Density and volume per atom across crystals that contain niobium

For 18 crystals that contain niobium, we calculated the density and volume per atom with PET-MAD-S 1.6 in UPET 0.3.1, and the results are gathered in the table below. The mean atomic mass follows from the formula and does not depend on the calculations.

```
crystal,density (g/cm³),volume per atom (Å³),mean atomic mass (u)
NbAlO4 (P-4m2),5.2,9.873,30.6
Sr2NbAlO6 (Fm-3m),5.5,11.818,39.1
Nb2VN3 (R32),7.6,10.199,46.5
NbAl2 (fluorite),4.1,19.865,49.0
NbSi2 (P6_222),5.7,14.476,49.7
Ba2ScNbO6 (Fm-3m),6.0,13.980,50.9
NbP2 (P6/mmm),5.8,14.754,51.6
Zr2NbN3 (P-6m2),7.4,11.901,52.9
Ba2YNbO6 (Fm-3m),6.1,15.122,55.2
Nb2SiN (P4/mmm),6.8,13.871,57.0
Ti7Nb2 (P-6m2),5.5,17.451,57.9
HfNb7C2N6 (Pmm2),8.8,11.009,58.6
Ta2Nb3C5 (R-3m),10.3,11.255,70.1
HfTa2Nb4N7 (Cm),10.9,10.957,72.1
NbSe4 (P4/mcc),5.9,23.034,81.8
TaNbGe2 (P-6m2),8.0,21.792,104.8
NbBiTe4 (P2_1/m),7.1,31.726,135.4
NbW2 (Fmmm),15.3,16.619,153.5
```

The highest density in the table belongs to NbW2 (15.3 g/cm³). The lowest density belongs to NbAl2 (4.1 g/cm³). There is a general tendency for the mean atomic mass to be higher in crystals whose density is higher.

An exception appears with Nb2VN3 and Ti7Nb2. The mean atomic mass of Nb2VN3 is lower (46.5 u, against 57.9 u for Ti7Nb2), even though Nb2VN3 has the higher density (7.6 g/cm³, against 5.5 g/cm³). Comparing Ti7Nb2 with Nb2VN3, we find the heavier atoms in Ti7Nb2, but also the larger volume per atom: 17.451 Å³, compared with 10.199 Å³. The extra volume more than compensates, and that alone makes Ti7Nb2 the less dense of the two. The mean density is 9.7 g/cm³ among the 3 crystals that contain tantalum and 6.9 g/cm³ among the rest.